## Calculated density of states near the Fermi level and work function of films with (11-20) faces

This entry collects density of states near the Fermi level and work function for 16 films with (11-20) faces. The values come from PBEsol calculations carried out in CP2K. These calculations start from structures that had already been relaxed with r2SCAN.

| crystal | crystal structure | film | DOS within 0.2 eV of the Fermi level (states/eV per atom) | work function (eV) |
|---|---|---|---|---|
| NbSiC2(11-20) | R3m | 9.6 Å | 0.33 | 4.01 |
| CoNiSi3Ge(11-20) | R3m | 5.7 Å | 0.58 | 4.99 |
| Ni2BiAs(11-20) | P-6m2 | 5.7 Å | 0.76 | 4.52 |
| Hf2Ti2C3N(11-20) | R-3m | 6.3 Å | 0.40 | 3.28 |
| NbSi3C4(11-20) | R3m | 7.8 Å | 0.20 | 4.37 |
| Cu2Ag(11-20) | P-3m1 | 5.4 Å | 0.42 | 4.49 |
| TaMoCN(11-20) | P-6m2 | 7.3 Å | 0.49 | 4.06 |
| TaNbC2(11-20) | R-3m | 7.9 Å | 0.47 | 4.06 |
| Ti2CoNi2Si4(11-20) | P3m1 | 7.7 Å | 0.61 | 4.32 |
| Nb2SbC(11-20) | P6_3/mmc | 5.0 Å | 0.77 | 4.24 |
| TaMoC2(11-20) | P-6m2 | 5.9 Å | 0.67 | 4.19 |
| SrAlGe(11-20) | P-6m2 | 8.6 Å | 0.50 | 3.72 |
| HfP(11-20) | P6_3/mmc | 3.6 Å | 0.40 | 5.07 |
| Co2NiSi6(11-20) | P-3m1 | 7.5 Å | 0.55 | 5.16 |
| MgSc2N(11-20) | P6_3/mmc | 8.0 Å | 0.98 | 3.15 |
| MoSiC2(11-20) | R3m | 4.6 Å | 0.43 | 4.75 |

Of the crystals listed, MgSc2N(11-20) has the highest density of states near the Fermi level (0.98 states/eV per atom) and NbSi3C4(11-20) the lowest (0.20 states/eV per atom). No clear trend links the density of states near the Fermi level to the work function among these crystals.